### Results for point defects in crystals that contain chlorine: maximum gap near the Fermi level, change in volume per atom and distance to the site's neighbours

Below are the maximum gap near the Fermi level, change in volume per atom and distance to the site's neighbours of 6 point defects in crystals that contain chlorine. They were calculated with Quantum ESPRESSO 7.5, using PBE+D3(BJ).

```
crystal,crystal structure,defect,max. gap near the Fermi level (eV),change in volume (%),mean distance to neighbours (Å)
Ca2H2BrCl,P4mm,"S-doped, cell of 24 atoms",2.7,-0.42,2.83
CuBiSCl2,Cmcm,"I-doped, cell of 30 atoms",0.4,4.55,2.79
Cd2Hg2I5Cl3,Pmm2,"Al-doped, cell of 24 atoms",0.9,-0.05,2.56
BiSCl,Pnma,25% P,1.2,-0.41,2.69
BiTeCl,P6_3mc,"25% Sb, +4.5% biaxial strain in the (0001) plane",0.5,-1.10,2.97
SiPCl,Cc,"Br-doped, cell of 30 atoms",0.7,0.65,2.24
```

I-doped CuBiSCl2 had the largest change in volume per atom in the table (4.55 %), and BiTeCl with 25% Sb had the smallest change in volume per atom (−1.10 %). As a tendency, the change in volume per atom was smaller for crystals with a larger distance to the site's neighbours. I-doped CuBiSCl2 and Al-doped Cd2Hg2I5Cl3 did not follow this tendency. I-doped CuBiSCl2 had the larger distance to the site's neighbours of the two (2.79 Å against 2.56 Å), but its change in volume per atom of 4.55 % was larger than the −0.05 % of Al-doped Cd2Hg2I5Cl3.